## Volume per atom and net spin moment per atom outside the frozen 4f shells for a set of crystals that contain antimony

This table gives calculated values of volume per atom and net spin moment per atom outside the frozen 4f shells for 8 crystals that contain antimony. The calculations were done with PBE+U in VASP 6.6.1. Unlike the other columns, the mean atomic mass is simply worked out from the formula of each crystal.

| crystal | structure | mean atomic mass (u) | volume per atom (Å³) | net moment per atom, without frozen 4f (μB) |
|---|---|---|---|---|
| Gd4TbAg2Sb | I4/mcm | 140.7 | 27.8 | 3.87 |
| GdErNiSb2 | P6_3mc | 125.3 | 24.3 | 1.41 |
| SmEu2Pt7Sb4 | C2/m | 164.8 | 21.9 | 1.01 |
| Nd2CrSbO6 | I4mm | 55.8 | 15.1 | 0.30 |
| Pr3Mn2Sb3O14 | R-3m | 51.0 | 13.6 | 0.00 |
| Sm2MnSbO7 | Imma | 53.6 | 13.1 | 0.36 |
| Pr2Mn3Sb3O14 | C2/m | 47.1 | 12.9 | 0.18 |
| Dy2Mn3Sb3O14 | C2/m | 49.0 | 12.5 | 0.64 |

The mean atomic mass and the volume per atom tend to rise together in this table, although not without exception. Not every pair follows this. The volume per atom of SmEu2Pt7Sb4 (21.9 Å³) is smaller than that of Gd4TbAg2Sb (27.8 Å³), even though SmEu2Pt7Sb4 has a higher mean atomic mass, 164.8 u against 140.7 u. The mean volume per atom is 13.4 Å³ for the 5 crystals that contain oxygen, and 24.7 Å³ for those that do not. The largest volume per atom in this table is that of Gd4TbAg2Sb, 27.8 Å³, while the smallest is that of Dy2Mn3Sb3O14, 12.5 Å³.